## Results for crystals of space group Cm: effective hole mass, formation energy and volume per atom

Below are 9 crystals of space group Cm with their effective hole mass, formation energy and volume per atom. All values come from PBE calculations run in GPAW.

| crystal | hole mass (mₑ) | formation energy (eV/atom) | volume per atom (Å³) |
|---|---|---|---|
| Si7Ge3 | 0.17 | 0.0183 | 21.4 |
| Al2GaB3As6 | 0.23 | -0.0436 | 18.4 |
| Al3Ga3Sb2As4 | 0.11 | -0.3157 | 25.7 |
| Al2Ga2SbAs3 | 0.11 | -0.3415 | 25.2 |
| Zn3Cd5Te8 | 0.16 | -0.4533 | 33.3 |
| Al5InAs3P3 | 0.28 | -0.4930 | 23.1 |
| Be6TeSe5 | 0.36 | -0.7107 | 18.3 |
| Cs5AgSeS2 | 2.59 | -0.8427 | 44.3 |
| Hf2Pt2SeS7 | 1.14 | -0.8783 | 22.0 |

Crystals with a larger effective hole mass mostly have a lower formation energy. Si7Ge3 goes against this tendency. Its effective hole mass is larger than that of Al2Ga2SbAs3 (0.17 mₑ against 0.11 mₑ), yet its formation energy is higher (0.0183 eV/atom against -0.3415 eV/atom). At the two ends of the formation energy range are Si7Ge3, with 0.0183 eV/atom, and Hf2Pt2SeS7, with -0.8783 eV/atom.